Volume per atom, effective electron mass and formation energy of crystals that contain bismuth, a worked exercise

We begin with a table of 9 crystals that contain bismuth, giving the volume per atom, effective electron mass and formation energy of each as calculated with PBEsol in the unnamed program.

| crystal | structure | volume per atom (Å³) | electron mass (mₑ) | formation energy (eV/atom) |
|---|---|---|---|---|
| Bi2SeCl2O | P-4m2 | 22.5 | 0.277 | -0.67 |
| Bi4IBr3O4 | Pm | 22.3 | 0.559 | -1.12 |
| Cu4BiSb3S8 | Pm | 20.3 | 0.573 | -0.31 |
| AuBiF4 | Cmmm | 19.4 | 0.643 | -1.50 |
| LaIn2BiO6 | R32 | 13.9 | 0.643 | -1.92 |
| AlBi3O6 | Imm2 | 14.4 | 0.789 | -1.56 |
| Sc3BiSe2O4 | Amm2 | 15.5 | 0.799 | -2.45 |
| LiMoBiO6 | Imma | 15.8 | 1.071 | -1.46 |
| LiTi2BiO6 | R3 | 11.3 | 1.658 | -2.51 |

No crystal in the table exceeds the effective electron mass of LiTi2BiO6, which is 1.658 mₑ, and none falls below that of Bi2SeCl2O, which is 0.277 mₑ. Crystals with a larger effective electron mass tend, on the whole, to have a smaller volume per atom. Compare LiMoBiO6 with LaIn2BiO6: LiMoBiO6 has the larger effective electron mass, 1.071 mₑ as against 0.643 mₑ, and yet its volume per atom (15.8 Å³) is larger than that of LaIn2BiO6 (13.9 Å³).